We calculated entropy at 298 K, lattice parameter a, Poisson's ratio and linear thermal expansion coefficient at 300 K for 7 crystals of space group Im-3m that contain ruthenium. The runs used PBEsol in VASP. Results are in the table.

```
crystal   entropy at 298 K (J/(K·mol of atoms))   a (Å)  Poisson's ratio  linear thermal expansion at 300 K (×10⁻⁶/K)
Al4Ru3Os                                   26.0  5.9633           0.2794                                            8
Al3Ru4Si                                   24.5  5.9053           0.2783                                            8
Al4CoRu3                                   24.4  5.8915           0.2739                                            8
ScTi3Ru4                                   27.1  6.1460           0.2895                                            7
Al4Co3Ru                                   21.9  5.7373           0.2296                                            9
Sc3TiRu4                                   30.1  6.2676           0.3103                                            9
Ti4Be3Ru                                   21.6  5.9261           0.2684                                            8
```

In most cases, a higher Poisson's ratio goes with a larger lattice parameter a. Compare Al3Ru4Si and Ti4Be3Ru. Poisson's ratio: 0.2783 and 0.2684. Lattice parameter a: 5.9053 Å and 5.9261 Å. So Al3Ru4Si has the higher Poisson's ratio but the smaller lattice parameter a.